### Interlayer binding energy, layer spacing and mean nearest-neighbour distance for a set of sheets that contain selenium

The following table covers 15 sheets that contain selenium. The interlayer binding energy, layer spacing and mean nearest-neighbour distance given there were calculated in GPAW with PBE+D3(BJ).

```
crystal	form	binding energy of the two layers (J/m²)	layer spacing (Å)	mean nearest-neighbour distance (Å)
BiSbSe3	parallel, Se over Sb	0.3443	9.79	2.8572
GaInSeS	parallel, Se over Ga	0.2857	8.09	2.5131
ScGeSbSe4	turned 180°, Se over Sb	0.3772	12.84	2.6711
Ga2TeSe	parallel, Se over a hollow	0.2970	8.13	2.5180
ScBiTeSe2	parallel, Te over Se	0.2600	10.46	2.8295
ScSbTe2Se	turned 180°, Te over Se	0.4341	9.94	2.8743
MoSe2	turned 180°, Se over Mo	0.5412	6.38	2.5274
In2SeS	turned 180°, Se over S	0.1853	8.95	2.5928
SbAsTeSe2	turned 180°, Se over As	0.4072	9.59	2.7703
GaInSe2	turned 180°, Se over In	0.2929	8.22	2.5710
GeSeS	turned 180°, Se over S	0.2150	6.60	2.4762
PtSe2	turned 180°, Se over Se	0.2795	6.24	2.5164
MoSeS	turned 180°, S over Se	0.3563	6.79	2.4458
WTeSe	turned 180°, Te over a hollow	0.5200	6.77	2.6032
Y2Te2Se	turned 180°, Te over Te	0.2573	10.66	2.9593
```

The largest mean nearest-neighbour distance belongs to Y2Te2Se (2.9593 Å), and the smallest mean nearest-neighbour distance to MoSeS (2.4458 Å). The mean nearest-neighbour distance and the layer spacing tend to rise together: crystals with a larger mean nearest-neighbour distance mostly show a larger layer spacing. For BiSbSe3 and ScGeSbSe4 the tendency is reversed. The mean nearest-neighbour distance is 2.8572 Å for BiSbSe3 and 2.6711 Å for ScGeSbSe4, while the layer spacing is 9.79 Å and 12.84 Å, so that the layer spacing of BiSbSe3 is smaller despite its larger mean nearest-neighbour distance.